Crystals of space group Cmmm: mean nearest-neighbour distance and density from calculation

Listed here are 17 crystals of space group Cmmm together with their mean nearest-neighbour distance and density, which were obtained from rigid-ion Morse calculations in LAMMPS. As for the mean atomic mass, it is fixed by the formula and does not depend on the calculations.

```
crystal       mean nearest-neighbour distance (Å)  mean atomic mass (u)  density (g/cm³)
Ba2CaSn3O9                                  2.205                 54.32            6.598
Ba2SrZr2SnO9                                2.237                 53.83            6.217
Ba4SrZr5O15                                 2.264                 53.32            6.024
Zr2Sn3O10                                   2.056                 46.57            6.287
BaCaZr2O6                                   2.210                 45.59            5.332
TiSn3O8                                     1.999                 44.33            6.359
BaSr2Ti3O9                                  2.129                 40.01            5.391
Zr3SiO8                                     1.952                 35.81            5.121
CaZnO2                                      2.042                 34.36            3.694
Zr2SiGeO8                                   1.877                 34.26            5.276
ZrTiO4                                      1.977                 33.85            4.840
ZrSiGe2O8                                   1.889                 32.71            5.448
Ti3SnO8                                     1.965                 32.53            4.987
Zr2TiSiO8                                   1.896                 32.20            4.840
SrCaTi2O6                                   2.081                 31.94            4.529
ZrTi2SiO8                                   1.915                 28.59            4.524
Si3GeO8                                     1.827                 23.74            4.577
```

Crystals with a higher mean atomic mass tend to have a higher density as well. Compared with Zr2TiSiO8, CaZnO2 has a higher mean atomic mass (34.36 u vs. 32.20 u) and still a lower density (3.694 g/cm³ vs. 4.840 g/cm³), contrary to the trend. The volume per atom explains why CaZnO2 is less dense than Zr2TiSiO8 even though its atoms are heavier. At 15.45 Å³ against 11.05 Å³, the larger room per atom in CaZnO2 lowers its density below that of Zr2TiSiO8. Another exception concerns Zr3SiO8 and ZrSiGe2O8: Zr3SiO8 has the higher mean atomic mass of the two (35.81 u versus 32.71 u), yet its density (5.121 g/cm³) is lower than that of ZrSiGe2O8 (5.448 g/cm³). For Zr3SiO8 the mean atomic mass is higher than for ZrSiGe2O8, yet the density is lower. This follows from the volumes per atom, 11.61 Å³ for Zr3SiO8 and 9.97 Å³ for ZrSiGe2O8: the extra room taken up by each atom of Zr3SiO8 outweighs its greater mass. At the upper end of the range of density lies Ba2CaSn3O9 with 6.598 g/cm³, and at the lower end CaZnO2 with 3.694 g/cm³. The crystals CaZnO2 and Zr2SiGeO8 have almost the same mean atomic mass, 34.36 u and 34.26 u, but clearly different values of density, 3.694 g/cm³ and 5.276 g/cm³. The 5 crystals that contain tin have a mean density of 6.090 g/cm³, compared with 4.966 g/cm³ for the rest. These calculations do not establish that all of the crystals can be made, and some of them exist only on paper.